For 9 crystals of space group Cm that contain carbon, I ran PBEsol calculations in the unnamed plane-wave code and collected the minimum optical phonon frequency, volume per atom, maximum zone-centre phonon frequency without LO shift and formation energy in the table below.

| crystal | min. optical phonon at Γ (cm⁻¹) | volume per atom (Å³) | max. phonon at Γ, no LO shift (cm⁻¹) | formation energy (eV/atom) |
|---|---|---|---|---|
| Ti3NbCN3 | 182.4 | 9.761 | 686 | -1.55 |
| TiW2CN2 | 196.1 | 9.889 | 719 | -0.88 |
| NbW2CN2 | 179.7 | 10.308 | 676 | -0.67 |
| TaW2CN2 | 166.5 | 10.310 | 684 | -0.66 |
| Si4SnC5 | 152.9 | 11.288 | 857 | -0.02 |
| Si7Ge4C | 60.7 | 18.906 | 622 | 0.18 |
| CuAg2C3S3N3 | 39.7 | 19.784 | 2165 | 0.24 |
| SnC7 | 65.1 | 10.307 | 1457 | 0.71 |
| SiSnC8 | 162.2 | 8.139 | 1119 | 0.74 |

Ti3NbCN3 sits at the low end with a formation energy of -1.55 eV/atom, and SiSnC8 at the high end with 0.74 eV/atom. There is a tendency for the formation energy to be lower where the minimum optical phonon frequency is higher.

Compare SiSnC8 with Si7Ge4C: at 162.2 cm⁻¹ against 60.7 cm⁻¹, the minimum optical phonon frequency of SiSnC8 is higher, while its formation energy of 0.74 eV/atom is higher than the 0.18 eV/atom of Si7Ge4C. Averaged over the 5 entries that contain nitrogen, the formation energy is -0.70 eV/atom. The remaining crystals average 0.40 eV/atom.